## Computed minimum direct gaps for crystals of space group Pm

We calculate minimum direct gaps for 9 crystals of space group Pm with r2SCAN, running GPAW, and list the results below. Before these calculations, another method, PBE, relaxes the crystal structures. The column of mean atomic mass comes from the chemical formula alone.

```
crystal      mean atomic mass (u)  minimum direct gap (eV)
Al2GaBN4                       24                     4.14
Li2H2SO                        11                     3.95
BaSrTi2O6                      42                     3.06
Li6MoSiO8                      18                     2.96
Al3GaP2N2                      30                     1.21
Mg3CdHg2Te6                   113                     0.86
Ga10SbAsP8                     57                     0.70
Al2GaInSb4                     91                     0.41
Ga4Sb2AsP                      79                     0.24
```

For the minimum direct gap, Al2GaBN4 leads the table with 4.14 eV, and Ga4Sb2AsP comes last with 0.24 eV. The table shows the mean atomic mass mostly running against the minimum direct gap: larger minimum direct gap, lower mean atomic mass. Mg3CdHg2Te6 and Ga4Sb2AsP do not fit the tendency. With the larger minimum direct gap (0.86 eV against 0.24 eV), Mg3CdHg2Te6 still has the higher mean atomic mass (113 u against 79 u). For the 3 entries that contain antimony, the mean minimum direct gap comes to 0.45 eV. The other entries give 2.70 eV.